**Calculated product of resistivity and mean free path and volume per atom across crystals of space group P4/mmm**

The table below lists the product of resistivity and mean free path and volume per atom of 9 crystals of space group P4/mmm, all calculated with LDA in VASP.

```
crystal  resistivity × mean free path (×10⁻¹⁶ Ω m²)  volume per atom (Å³)
ZnPt                                           10.3                  13.7
AuPt                                            7.1                  15.7
NbMo                                            5.8                  16.4
CoW                                             7.5                  12.4
TiAl                                            8.4                  15.4
TiAl2Ni                                        12.0                  13.3
RhW                                             7.4                  14.2
TiGa                                            9.3                  14.6
ZrNbC2                                         10.2                  11.6
```

Between NbMo, at 5.8 ×10⁻¹⁶ Ω m², and TiAl2Ni, at 12.0 ×10⁻¹⁶ Ω m², lie the products of resistivity and mean free path of all the other crystals. The table shows an opposing tendency: a larger volume per atom usually goes with a smaller product of resistivity and mean free path.

Compare ZnPt with CoW. The volume per atom is larger for ZnPt, 13.7 Å³ against 12.4 Å³, and still the product of resistivity and mean free path of ZnPt is larger: 10.3 ×10⁻¹⁶ Ω m² against 7.5 ×10⁻¹⁶ Ω m². Another exception involves TiAl and RhW. The volume per atom of TiAl is larger, at 15.4 Å³ compared with 14.2 Å³, but its product of resistivity and mean free path is larger: 8.4 ×10⁻¹⁶ Ω m² versus 7.4 ×10⁻¹⁶ Ω m². Among the crystals, 3 contain titanium. Their mean product of resistivity and mean free path is 9.9 ×10⁻¹⁶ Ω m², against 8.1 ×10⁻¹⁶ Ω m² for all the others.